Calculations with PBE+D3 in CP2K gave the effective electron mass and band gap of 7 crystals of four elements, which are listed in the table. The geometries came from an earlier relaxation with r2SCAN. The mean atomic masses were derived from the formulas alone. Band gaps calculated with PBE+D3 are usually smaller than measured ones.

```
crystal,electron mass (mₑ),mean atomic mass (u),band gap (eV)
K2TeOF4 (Cmcm),1.52,37,4.8
Zn2GeSnN4 (Pc),0.12,47,1.1
CdSi2SnO7 (C2),0.37,36,2.9
SrAl2SnO6 (I-42m),0.33,36,1.0
BaCaMg4P4 (P2/m),0.35,40,1.4
Zn2SiSnN4 (Pc),0.21,42,1.7
MgZnAl4O8 (Cm),0.36,23,3.4
```

Across the table, the effective electron mass ranged from 0.12 mₑ for Zn2GeSnN4 to 1.52 mₑ for K2TeOF4. Where the effective electron mass was larger, the band gap was usually larger too. CdSi2SnO7 (effective electron mass 0.37 mₑ, band gap 2.9 eV) and MgZnAl4O8 (effective electron mass 0.36 mₑ, band gap 3.4 eV) did not fit: the crystal with the larger effective electron mass had the smaller band gap.